The effective hole mass and minimum direct gap listed here for 8 crystals of three elements are calculated values. We obtained them with GFN1-xTB in tblite 0.8.0. The crystal structures were relaxed beforehand with a different method, PBE+D3(BJ). The column with the mean atomic mass was not calculated. It is simply worked out from the chemical formula.

| crystal | hole mass (mₑ) | mean atomic mass (u) | minimum direct gap (eV) |
|---|---|---|---|
| WMoS4 (C2/m) | 1.1 | 68.01 | 2.09 |
| W4SeS7 (Cm) | 1.1 | 86.56 | 1.96 |
| W3MoS8 (Imm2) | 1.0 | 75.33 | 1.78 |
| Mo2SeS3 (C2/m) | 1.3 | 61.18 | 1.73 |
| W4Se7S (Cm) | 1.2 | 110.02 | 1.58 |
| W3MoSe8 (Imm2) | 1.1 | 106.60 | 1.51 |
| Mo4Se3S5 (Pm) | 1.7 | 65.08 | 1.51 |
| WMo3S8 (P-6m2) | 1.0 | 60.68 | 1.02 |

The 5 crystals that contain selenium have a mean effective hole mass of 1.3 mₑ. The others have a mean of 1.0 mₑ. Knowing the effective hole mass of a crystal in this table tells you little about its minimum direct gap.